For 10 crystals that contain oxygen, the density, mean nearest-neighbour distance, formation energy and band gap listed here were calculated with r2SCAN, using GPAW.

```
crystal                    density (g/cm³)  mean nearest-neighbour distance (Å)  formation energy (eV/atom)  band gap (eV)
LaCuO3 (cubic perovskite)              7.3                               2.0847                     −2.1981            0.0
LuYAl2O6 (R3)                          6.1                               1.9989                     −3.3810            4.9
SrHf2SnO6 (Amm2)                       7.7                               2.1070                     −3.1281            3.8
Zn4AlInO7 (P6_3/mmc)                   5.7                               1.9517                     −1.9791            1.8
TaNb3O8 (Cmmm)                         6.9                               1.9920                     −2.7939            0.0
RuO2 (rutile)                          7.1                               1.9300                     −1.1843            0.0
SiGeO4 (P-42_1m)                       5.3                               1.7928                     −2.2926            3.9
Hf3SnO8 (P2)                           8.9                               2.0362                     −3.2869            4.4
Ti3Zn2O8 (R-3m)                        4.6                               1.9485                     −2.7151            2.4
Ge3SnO8 (P2)                           6.6                               1.8817                     −1.7815            2.4
```

In general, a larger mean nearest-neighbour distance goes together with a higher density, though not in every case. An exception appears with LuYAl2O6 and RuO2. Although LuYAl2O6 has the larger mean nearest-neighbour distance (1.9989 Å against 1.9300 Å), its density of 6.1 g/cm³ is lower than the 7.1 g/cm³ of RuO2. At the top of the range in density stands Hf3SnO8 with 8.9 g/cm³, while Ti3Zn2O8, with 4.6 g/cm³, sits at the bottom. The 3 crystals that contain tin have a mean density of 7.7 g/cm³, the others one of 6.1 g/cm³.